### Calculated mean nearest-neighbour distance and Fermi velocity of crystals of two elements

This table gives calculated values of the mean nearest-neighbour distance and Fermi velocity for 9 crystals of two elements, with every calculation done in GPAW at the PBE+D3(BJ) level.

| crystal | structure | mean nearest-neighbour distance (Å) | mean Fermi velocity (×10⁵ m/s) |
|---|---|---|---|
| InAg | WC type | 2.937 | 11.3 |
| PtAs2 | P-3m1 | 2.532 | 10.5 |
| Li3In | Fm-3m | 2.801 | 8.7 |
| GeC | rock salt | 2.171 | 6.9 |
| TaTe2 | CdI2 type | 2.784 | 5.5 |
| TaSe2 | R-3m | 2.595 | 5.3 |
| IrS2 | CdI2 type | 2.362 | 4.7 |
| TaS2 | R3m | 2.468 | 2.8 |
| CuO | wurtzite | 1.922 | 2.2 |

There is a tendency in the table for a higher Fermi velocity to go together with a larger mean nearest-neighbour distance, even if not every crystal fits it. When PtAs2 and TaTe2 are compared, the tendency is reversed: PtAs2 has the higher Fermi velocity, 10.5 ×10⁵ m/s against 5.5 ×10⁵ m/s, yet its mean nearest-neighbour distance is smaller, 2.532 Å against 2.784 Å. At 11.3 ×10⁵ m/s, the Fermi velocity of InAg is the highest in the table, whereas CuO has the lowest Fermi velocity, with 2.2 ×10⁵ m/s. The 3 crystals that contain tantalum have a mean Fermi velocity of 4.5 ×10⁵ m/s, compared with 7.4 ×10⁵ m/s for the rest.